The table below lists the volume per atom and formation energy of 12 crystals of space group Cm that contain carbon, which I calculated with PBE in the unnamed code. The mean atomic mass in the table is not a result of the calculations. It follows directly from the formula.

| crystal | volume per atom (Å³) | mean atomic mass (u) | formation energy (eV/atom) |
|---|---|---|---|
| GePb2C | 24.5 | 124.76 | 0.88 |
| Ge2Pb2C | 24.0 | 114.33 | 0.58 |
| Hf2CN | 12.2 | 95.75 | -1.20 |
| W5Mo2C7 | 10.5 | 85.37 | -0.21 |
| Si3Ge4Pb2C | 21.8 | 80.12 | 0.34 |
| Ge2Sn2C | 22.6 | 78.94 | 0.50 |
| Si8GeSnC2 | 17.8 | 36.67 | 0.33 |
| Si7Ge2C | 18.6 | 35.39 | 0.13 |
| Si2GeC | 14.9 | 35.20 | 0.23 |
| Si8SnC3 | 17.2 | 31.62 | 0.21 |
| Si5GeC2 | 15.5 | 29.63 | 0.44 |
| Si7GeC2 | 16.1 | 29.32 | 0.18 |

If we sort the table by formation energy, Hf2CN comes at one end with -1.20 eV/atom and GePb2C at the other with 0.88 eV/atom. Where the volume per atom is larger, the formation energy is mostly higher as well. Compare Si7Ge2C and Si5GeC2. The volume per atom is 18.6 Å³ for Si7Ge2C and 15.5 Å³ for Si5GeC2, the formation energy 0.13 eV/atom and 0.44 eV/atom. Here the crystal with the larger volume per atom has the lower formation energy, contrary to the trend.